**Results for crystals of space group I-42m that contain tellurium: volume per atom, band gap and density**

The table lists volume per atom, band gap and density for 7 crystals of space group I-42m that contain tellurium, calculated with PBEsol in VASP. Unlike the other columns, the mean atomic mass comes from the formula and was not calculated.

<table>
<tr><th>crystal</th><th>volume per atom (Å³)</th><th>band gap (eV)</th><th>density (g/cm³)</th><th>mean atomic mass (u)</th></tr>
<tr><td>Zn2AlCuTe4</td><td>27.439</td><td>1.156</td><td>5.5</td><td>91.46</td></tr>
<tr><td>Zn2AlAuTe4</td><td>28.707</td><td>0.736</td><td>6.3</td><td>108.14</td></tr>
<tr><td>Zn2AlAgTe4</td><td>28.948</td><td>1.064</td><td>5.6</td><td>97.00</td></tr>
<tr><td>Zn2InAgTe4</td><td>30.396</td><td>0.554</td><td>5.9</td><td>107.98</td></tr>
<tr><td>ZnAu2SnTe4</td><td>30.894</td><td>0.000</td><td>7.3</td><td>136.05</td></tr>
<tr><td>MgAg2SnTe4</td><td>32.700</td><td>0.000</td><td>5.5</td><td>108.64</td></tr>
<tr><td>Ag2HgSnTe4</td><td>32.892</td><td>0.000</td><td>6.6</td><td>130.68</td></tr>
</table>

There is a tendency for the mean atomic mass to be lower in crystals whose band gap is larger. Compare Zn2AlAuTe4 with Zn2InAgTe4. With 0.736 eV, Zn2AlAuTe4 has a larger band gap than Zn2InAgTe4 (0.554 eV), and still its mean atomic mass of 108.14 u is higher than that of Zn2InAgTe4, which is 107.98 u. Of the crystals in the table, 3 contain tin. Their mean band gap is 0.000 eV, and that of the others is 0.877 eV. Replacing one element by its heavier group neighbours, as in Zn2AlCuTe4 1.156 eV, Zn2AlAgTe4 1.064 eV, Zn2AlAuTe4 0.736 eV, decreases the band gap each time.

Whether all of these crystals can be made is not something these calculations tell us, and some are known only on paper.